A table of density and volume per atom for crystals of three elements

For this part of the report we calculated the density and volume per atom of 16 crystals of three elements using rigid-ion Morse in LAMMPS, and the results are collected in the table. The mean atomic mass column is simply worked out from each formula.

| crystal | structure | density (g/cm³) | mean atomic mass (u) | volume per atom (Å³) |
|---|---|---|---|---|
| MgZn2O3 | I4/mmm | 6.1 | 34 | 9.2 |
| Mg2ZnO3 | C2/c | 4.8 | 27 | 9.4 |
| Mg7ZnO8 | P2/m | 4.0 | 23 | 9.5 |
| MnNi3O4 | P2/m | 6.4 | 37 | 9.6 |
| TiSnO4 | P2_1/c | 6.1 | 38 | 10.5 |
| Zr3TiO8 | I4/mmm | 5.8 | 37 | 10.8 |
| Zr3GeO8 | I-42m | 5.9 | 40 | 11.1 |
| MgZrO3 | R3c | 4.6 | 33 | 11.7 |
| MnZnO2 | P-6m2 | 5.3 | 38 | 11.9 |
| ZrTiO4 | I4_1/amd | 4.5 | 34 | 12.4 |
| MgSiO3 | Ibam | 2.3 | 20 | 14.3 |
| TiSi3O8 | R-3m | 1.9 | 22 | 18.5 |
| TiSiO4 | R3m | 1.9 | 23 | 20.0 |
| SiGeO4 | Ima2 | 2.2 | 27 | 21.2 |
| TiGeO4 | P-6m2 | 2.3 | 31 | 22.0 |
| ZrSiO4 | P6_3mc | 2.1 | 31 | 24.4 |

The volume per atom ranges from 9.2 Å³ for MgZn2O3 up to 24.4 Å³ for ZrSiO4. Crystals with a higher density mostly have a smaller volume per atom. This does not hold for Zr3GeO8 and Mg7ZnO8, though: the density of Zr3GeO8 is higher (5.9 g/cm³ compared with 4.0 g/cm³), yet its volume per atom is larger than that of Mg7ZnO8 (11.1 Å³ compared with 9.5 Å³). Although the atoms of Zr3GeO8 are spread over more volume than those of Mg7ZnO8, they weigh more on average, 40 u versus 23 u. That is why Zr3GeO8 is the denser of the two. We split the table into the 5 crystals that contain silicon and the others. The mean volume per atom is 19.7 Å³ for the first group and 11.6 Å³ for the second.